## Computed maximum shift of a host atom, defect formation energy and outward shift of the neighbours of point defects in crystals that contain lanthanum

This memo covers 9 point defects in crystals that contain lanthanum. For each, maximum shift of a host atom, defect formation energy and outward shift of the neighbours were calculated with MACE-MPA-0, using MACE.

| crystal | crystal structure | defect | max. shift of a host atom (Å) | defect formation energy (eV) | mean outward shift of neighbours (Å) |
|---|---|---|---|---|---|
| LaAlGe | I4_1md | Al-on-Ge antisite, cell of 30 atoms | 0.0 | 0.610 | 0.000 |
| ThLaPt4Si4 | Cmmm | Si vacancy (site 2 of 2), cell of 29 atoms | 0.1 | 1.946 | 0.003 |
| LaCrAsS | P4/nmm | Cr-on-As antisite, cell of 32 atoms | 0.1 | 3.171 | -0.018 |
| LaTe3 | – | Te vacancy (6-fold site), sheet, cell of 31 atoms | 0.1 | 0.780 | 0.047 |
| LaYAl2O6 | Imm2 | Y-on-La antisite, cell of 60 atoms | 0.1 | 0.207 | -0.041 |
| LaCuSeO | P4/nmm | Cu-on-Se antisite, cell of 32 atoms | 0.2 | 2.894 | -0.178 |
| La2CdNiSb4 | P-4m2 | Ni-on-Sb antisite (site 2 of 3), cell of 32 atoms | 0.4 | 1.384 | -0.176 |
| LaGaO3 | R-3c | Ga-on-La antisite, cell of 30 atoms | 0.6 | 5.927 | -0.446 |
| La2H5 | I4_1/amd | H vacancy (12-fold site), cell of 27 atoms | 2.3 | -0.357 | -0.204 |

The trend is negative. Crystals whose outward shift of the neighbours is larger usually show a smaller maximum shift of a host atom. The Te vacancy in LaTe3 and the Al-on-Ge antisite in LaAlGe do not fit. With 0.047 Å against 0.000 Å, the Te vacancy in LaTe3 has the larger outward shift of the neighbours. Its maximum shift of a host atom, 0.1 Å, is nonetheless larger than that of the Al-on-Ge antisite in LaAlGe, 0.0 Å.

The outward shift of the neighbours of the Te vacancy in LaTe3 is the largest in the set (0.047 Å). The outward shift of the neighbours of the Ga-on-La antisite in LaGaO3 is the smallest (-0.446 Å). The 3 crystals that contain oxygen have a mean outward shift of the neighbours of -0.222 Å. The others average -0.058 Å. Each defect is neutral. Its energy counts atoms as exchanged with the pure elements.